Calculations with MEAM, performed in LAMMPS, provide the mean nearest-neighbour distance and surface energy of 8 films with (001) faces, which are shown in the table.

| crystal | crystal structure | film | mean nearest-neighbour distance (Å) | surface energy (J/m²) |
|---|---|---|---|---|
| NiCu2(001) | I4/mmm | 21.1 Å | 2.5152 | 1.39 |
| AlPt(001) | P2_13 | 9.7 Å | 2.4976 | 1.40 |
| AlCo(001) | P2_13 | 4.5 Å | 2.2277 | 1.53 |
| AlN(001) | rock salt | 14.2 Å | 2.0447 | 1.58 |
| Ni3Pd2(001) | C2/m | 16.4 Å | 2.5287 | 1.71 |
| CoPd(001) | C2/m | 17.5 Å | 2.5710 | 2.03 |
| Rh(001) | fcc | 15.2 Å | 2.6869 | 2.91 |
| Ir(001) | fcc | 5.8 Å | 2.7153 | 2.91 |

Crystals with a higher surface energy tend to have a larger mean nearest-neighbour distance as well, although the relation is not strict. Not every pair follows this rule. With 1.58 J/m² against 1.39 J/m², AlN(001) has a higher surface energy than NiCu2(001), but its mean nearest-neighbour distance is smaller: 2.0447 Å compared with 2.5152 Å. The values of mean nearest-neighbour distance span the interval between AlN(001), at 2.0447 Å, and Ir(001), at 2.7153 Å.